### Calculated layer spacing and energy above the bulk of sheets that contain indium

The table lists the layer spacing and energy above the bulk of 13 sheets that contain indium, calculated with SevenNet-0+D3(BJ) in SevenNet.

| crystal | form | layer spacing (Å) | energy above the bulk (J/m²) |
|---|---|---|---|
| In2SeS | 4 layers | 8.346 | 0.29 |
| In2TeSe | 3 layers | 8.572 | 0.33 |
| InBiTe3 | 2 layers | 9.932 | 0.46 |
| GaIn3Se2S2 | 2 layers | 8.261 | 0.29 |
| GaInTe2 | 2 layers | 8.522 | 0.32 |
| In6Se5S | 2 layers | 8.447 | 0.29 |
| Ga5InTe6 | 2 layers | 7.652 | 0.32 |
| GaIn3TeSe3 | 2 layers | 8.428 | 0.29 |
| Ga2In2SeS3 | 2 layers | 8.081 | 0.30 |
| InBi2SbTe4S2 | 3 layers | 9.764 | 0.41 |
| In3Se2S | 2 layers | 8.367 | 0.28 |
| InTe | 3 layers | 8.689 | 0.34 |
| In2Cd2O5 | 2 layers | 12.458 | 0.39 |

The energy above the bulk is highest for InBiTe3 (0.46 J/m²) and lowest for In3Se2S (0.28 J/m²). Where the energy above the bulk is higher, the layer spacing is mostly larger too. Ga5InTe6 departs from this pattern relative to In6Se5S. Its energy above the bulk is higher, 0.32 J/m² against 0.29 J/m², while its layer spacing is smaller, 7.652 Å against 8.447 Å. Splitting the table gives a mean energy above the bulk of 0.30 J/m² for the 7 crystals that contain selenium and 0.37 J/m² for all others.